# Crystals with the zinc-blende structure and their band gaps

For 12 crystals with the zinc-blende structure, band gaps were calculated with Elk at the revPBE level, and the results are collected below. Relaxation of the structures had been done with PBEsol before this step. Only the mean atomic mass does not come from the calculations, since it follows directly from the formula.

```
crystal,band gap (eV),mean atomic mass (u)
CoSi,0.0,43.51
NbC,0.0,52.46
NbN,0.0,53.46
HfC,0.3,95.25
TiC,0.4,29.94
ZrC,0.5,51.62
BAs,1.2,42.87
BP,1.2,20.89
SiC,1.4,20.05
AlP,1.7,28.98
BN,4.5,12.41
LiBr,5.3,43.42
```

With almost equal mean atomic masses, 42.87 u for BAs and 43.42 u for LiBr, the two still differ in band gap: 1.2 eV against 5.3 eV. As a rule, a higher mean atomic mass goes along with a smaller band gap in this table. For LiBr and BP, things go the other way: LiBr leads in mean atomic mass with 43.42 u against 20.89 u, but its band gap is larger, at 5.3 eV compared with 1.2 eV.